**Computed net spin moments per atom, crystals that contain tin**

Given: the net spin moments per atom of 6 crystals that contain tin, as calculated with vdW-DF-C09 in SIESTA 5.4.2. Structures: relaxed with PBEsol before the calculations reported here. The mean atomic mass is not a calculated result. It follows from the formula.

```
crystal     structure  net moment per atom (μB)  mean atomic mass (u)
Sr2RuSnO6        I4/m                       0.2                    49
Mn3Sn        P6_3/mmc                       1.2                    71
Mn3Ni3Sn2        Amm2                       0.9                    72
ZnCuSn2O6          R3                       0.1                    46
CoAgAu2Sn4       P2/m                       0.0                   129
VSnO4            Cmmm                       0.2                    39
```

At 1.2 μB, the net spin moment per atom of Mn3Sn is the largest. At 0.0 μB, that of CoAgAu2Sn4 is the smallest. Sorting by mean atomic mass does not sort the crystals by net spin moment per atom in any clear way. Those that contain oxygen, 3 in all, average 0.2 μB in net spin moment per atom. The remaining crystals average 0.7 μB.